## Calculated formation energy, density of states near the Fermi level and mean nearest-neighbour distance of crystals that contain sulfur

For 9 crystals that contain sulfur, the formation energy, density of states near the Fermi level and mean nearest-neighbour distance were calculated with r2SCAN+rVV10, using VASP. The values are given in the table below. Unlike the other columns, the mean atomic mass was not calculated but derived from the formula.

| crystal | formation energy (eV/atom) | DOS within 0.2 eV of the Fermi level (states/eV per atom) | mean nearest-neighbour distance (Å) | mean atomic mass (u) |
|---|---|---|---|---|
| TaSn2Se4S2 (P3m1) | -0.62 | 0.27 | 2.615 | 88.71 |
| ZrWSe2S2 (P3m1) | -1.04 | 0.29 | 2.554 | 82.85 |
| HfTeS (P-6m2) | -1.17 | 0.35 | 2.732 | 112.72 |
| Al3AsSeS2 (Cm) | -0.43 | 0.38 | 2.309 | 42.71 |
| TaPtSe2S2 (C2/m) | -0.64 | 0.49 | 2.473 | 99.68 |
| NiS (NiAs type) | -0.44 | 0.63 | 2.356 | 45.38 |
| ReTeS (P6_3mc) | -0.08 | 0.77 | 2.498 | 115.29 |
| Re2SeS3 (P3m1) | -0.33 | 0.94 | 2.409 | 91.26 |
| Nb2Te2SeS (P3m1) | -0.79 | 1.09 | 2.663 | 92.01 |

In this set, the formation energy is highest for ReTeS and lowest for HfTeS, with values of -0.08 eV/atom and -1.17 eV/atom. Crystals with a higher formation energy mostly have a smaller mean nearest-neighbour distance. This does not hold for ReTeS and NiS. The formation energy of ReTeS is higher (-0.08 eV/atom against -0.44 eV/atom), but its mean nearest-neighbour distance is larger (2.498 Å against 2.356 Å).

It cannot be concluded from these calculations that all of the crystals listed can be made, since some exist only on paper.